## Electron affinity, ionisation energy and band gap for a set of films that contain sulfur

For 9 films that contain sulfur, the table gives electron affinity, ionisation energy and band gap as calculated with HSE06@PBE in GPAW. Relaxation of the structures was done separately, with r2SCAN.

| crystal | crystal structure | film | electron affinity (eV) | ionisation energy (eV) | band gap (eV) |
|---|---|---|---|---|---|
| MgS(10-10) | wurtzite | 10.5 Å | 2.8 | 7.1 | 4.29 |
| MgZnSeS(11-20) | P3m1 | 10.0 Å | 3.2 | 6.7 | 3.49 |
| AlGaS3(010) | Cc | 9.6 Å | 4.0 | 7.1 | 3.12 |
| Na4SeS(101) | P4/mmm | 15.3 Å | 1.6 | 4.7 | 3.11 |
| K2S(111) | antifluorite | 12.7 Å | 1.0 | 3.9 | 2.95 |
| GaInS3(11-20) | R3c | 12.7 Å | 4.9 | 7.3 | 2.41 |
| LaHS(100) | P4/nmm | 12.2 Å | 2.6 | 4.3 | 1.70 |
| Pb4TeSeS2(100) | C2/m | 14.1 Å | 4.0 | 5.7 | 1.68 |
| CdS(10-10) | NiAs type | 13.2 Å | 5.0 | 6.3 | 1.27 |

The highest ionisation energy in the table belongs to GaInS3(11-20), 7.3 eV, the lowest to K2S(111), 3.9 eV. Electron affinity and ionisation energy tend to rise together, with a larger electron affinity mostly paired with a higher ionisation energy. Against this tendency, Pb4TeSeS2(100) has a larger electron affinity than MgS(10-10) (4.0 eV against 2.8 eV) and yet a lower ionisation energy (5.7 eV against 7.1 eV).